Computed density of states near the Fermi level and surface energy across films that contain carbon

We ran PBE calculations in FLEUR MaX-R8.1 for 11 films that contain carbon, and the table shows the resulting density of states near the Fermi level and surface energy.

\begin{tabular}{lrrrr}
\hline
crystal & crystal structure & film & DOS within 0.2 eV of the Fermi level (states/eV per atom) & surface energy (J/m²) \\
\hline
ZrInCN(110) & P4/mmm & 9.3 Å & 0.21 & 0.77 \\
NbC(001) & rock salt & 13.4 Å & 0.34 & 1.36 \\
Ti2CN(110) & P4/mmm & 10.7 Å & 0.32 & 1.41 \\
HfNbC2(110) & P4/mmm & 9.1 Å & 0.24 & 1.43 \\
Hf2TiCN2(110) & I4/mmm & 8.9 Å & 0.23 & 1.44 \\
TiTaC2(110) & P4/mmm & 11.0 Å & 0.31 & 1.57 \\
ZrC(001) & rock salt & 9.4 Å & 0.16 & 1.62 \\
HfC(001) & rock salt & 4.7 Å & 0.13 & 1.83 \\
MoC(10-10) & NiAs type & 10.1 Å & 0.41 & 2.15 \\
Zr2HfCN2(001) & Immm & 9.8 Å & 0.39 & 2.29 \\
TiC(110) & rock salt & 19.9 Å & 0.26 & 3.62 \\
\hline
\end{tabular}

Knowing the surface energy of a crystal here tells you little about its density of states near the Fermi level. The highest density of states near the Fermi level in this set belongs to MoC(10-10) (0.41 states/eV per atom). The lowest belongs to HfC(001) (0.13 states/eV per atom).